**Crystals of two elements: calculated density and volume per atom**

We calculated the density and volume per atom of 15 crystals of two elements with LDA in VASP 6.6.1, and the table collects the results.

| crystal | structure | density (g/cm³) | volume per atom (Å³) |
|---|---|---|---|
| SiTe2 | CdI2 type | 6.02 | 26.1 |
| LuH2 | rutile | 8.72 | 11.2 |
| BiSb | rock salt | 8.97 | 30.6 |
| SrMg | CsCl type | 2.80 | 33.1 |
| Be5Pd | F-43m | 4.92 | 8.5 |
| WMo | Cmmm | 15.16 | 15.3 |
| Li3Zn | Cu3Au type | 2.38 | 15.0 |
| MnO2 | rutile | 5.59 | 8.6 |
| BBi | Fmm2 | 7.67 | 23.8 |
| FePt | P4/mmm | 15.98 | 13.0 |
| BAs | I4/mmm | 4.42 | 16.1 |
| SiC | wurtzite | 3.28 | 10.2 |
| HfGe | CsCl type | 11.87 | 17.6 |
| MnZn | CsCl type | 8.26 | 12.1 |
| CuPt | R-3m | 16.37 | 13.1 |

- Among these crystals, Be5Pd has the smallest volume per atom, 8.5 Å³, while that of SrMg is largest, 33.1 Å³.
- No clear link between density and volume per atom can be seen in these values.
- The density of a crystal equals its mean atomic mass over its volume per atom. For mass in u and volume in Å³, the factor 1.6605 converts the ratio to g/cm³.